Below are the lattice parameter a and band gap of 9 crystals of space group P31m that contain sulfur. They were calculated with PBE. The program was the unnamed code. The formula of each crystal gives its mean atomic mass. No calculation is involved in that value.

```
crystal        mean atomic mass (u)  a (Å)  band gap (eV)
Hg6Te2SeS3                   136.16   7.66           0.00
Cd3Hg3Te2SeS3                114.11   7.61           0.00
CdHg5S6                      108.98   7.33           0.00
Zn3Pb3TeSe3S2                103.86   7.16           0.93
Zn3Hg3TeSe3S2                102.21   7.29           0.00
Zn6Te3SeS2                    76.51   7.18           0.32
MgZn3Cd2Se3S3                 64.86   7.04           0.97
Mg2Zn3SnSe3S3                 58.05   6.96           0.85
Mg6Te2SeS3                    48.02   7.39           1.95
```

The table shows a tendency. The mean atomic mass mostly falls as the band gap grows. Compare Zn3Pb3TeSe3S2 with Zn6Te3SeS2. The band gap is larger for Zn3Pb3TeSe3S2 (0.93 eV against 0.32 eV). The mean atomic mass is higher for Zn3Pb3TeSe3S2 (103.86 u against 76.51 u). This runs against the tendency. The mean band gap is 1.26 eV for the 3 crystals that contain magnesium. It is 0.21 eV for all other crystals.